**Volume per atom, maximum zone-centre phonon frequency without LO shift and density of crystals of space group R3m**

Tblite 0.8.0 calculations with GFN1-xTB supplied the volume per atom, maximum zone-centre phonon frequency without LO shift and density of the 6 crystals of space group R3m tabulated below.

| crystal | volume per atom (Å³) | max. phonon at Γ, no LO shift (cm⁻¹) | density (g/cm³) |
|---|---|---|---|
| AlIn2As2P5 | 22.0 | 438 | 4.2 |
| AlGa4As4N | 21.3 | 434 | 4.8 |
| In5As4N | 25.3 | 431 | 5.8 |
| Al4Ga3As3P4 | 22.0 | 414 | 3.6 |
| Al2Ga5As6P | 23.1 | 355 | 4.5 |
| In7As3P4 | 27.1 | 347 | 5.0 |

A higher maximum zone-centre phonon frequency without LO shift goes, on the whole, with a smaller volume per atom. Compared with AlGa4As4N, AlIn2As2P5 has a higher maximum zone-centre phonon frequency without LO shift, 438 cm⁻¹ against 434 cm⁻¹. Even so, its volume per atom of 22.0 Å³ is larger than that of AlGa4As4N, 21.3 Å³. The maximum zone-centre phonon frequency without LO shift ranges from 347 cm⁻¹ for In7As3P4 to 438 cm⁻¹ for AlIn2As2P5.